Worked example: Fermi velocity, density of states near the Fermi level and mean nearest-neighbour distance of crystals of two elements

Here we look at 18 crystals of two elements. Their Fermi velocity, density of states near the Fermi level and mean nearest-neighbour distance were calculated with TM, using VASP 6.6.1, and are collected in the table. Unlike the other columns, the mean atomic mass comes straight from the formula and not from the calculations.

```
crystal               mean Fermi velocity (×10⁵ m/s)  mean atomic mass (u)  DOS within 0.2 eV of the Fermi level (states/eV per atom)  mean nearest-neighbour distance (Å)
VS (WC type)                                   3.553                 41.50                                                       0.74                               2.3685
Cr2Al (I4/mmm)                                 2.829                 43.66                                                       0.83                               2.4337
Al2Cu (antifluorite)                          11.316                 39.17                                                       0.28                               2.4704
MnZn2 (P4/mmm)                                 4.496                 61.90                                                       0.67                               2.5190
MnAl (CsCl type)                               2.777                 40.96                                                       0.98                               2.5282
AlRu (CsCl type)                               5.595                 64.03                                                       0.79                               2.5796
GaRu (CsCl type)                               4.895                 85.40                                                       0.87                               2.5952
CuRh2 (I4/mmm)                                 3.198                 89.79                                                       1.42                               2.6189
CuPt2 (I4/mmm)                                 3.519                151.24                                                       1.21                               2.6261
V2W (I4/mmm)                                   4.147                 95.24                                                       1.18                               2.6262
CuAg2 (I4/mmm)                                10.462                 93.10                                                       0.28                               2.6835
RhIr (R-3m)                                    6.089                147.56                                                       1.14                               2.6957
MnTe (zinc blende)                             1.678                 91.27                                                       0.35                               2.7215
AlPd3 (Cu3Au type)                             3.474                 86.56                                                       0.81                               2.7279
TaPt3 (Cu3Au type)                             2.540                191.55                                                       1.26                               2.7973
HfPd3 (Cu3Au type)                             3.484                124.44                                                       0.20                               2.8017
PtBi (NiAs type)                               8.946                202.03                                                       0.47                               2.8056
ZnTe (rock salt)                               6.359                 96.49                                                       0.49                               2.8257
```

Looking down the mean nearest-neighbour distance column, the largest value belongs to ZnTe (2.8257 Å) and the smallest to VS (2.3685 Å). On the whole, a larger mean nearest-neighbour distance goes with a higher mean atomic mass in this table. Not every pair follows this. Although AlPd3 has a larger mean nearest-neighbour distance than CuPt2 (2.7279 Å against 2.6261 Å), its mean atomic mass is lower (86.56 u against 151.24 u). The mean nearest-neighbour distance is 2.8017 Å for HfPd3 and 2.8056 Å for PtBi, nearly the same. The mean atomic mass, however, is 124.44 u for the first and 202.03 u for the second.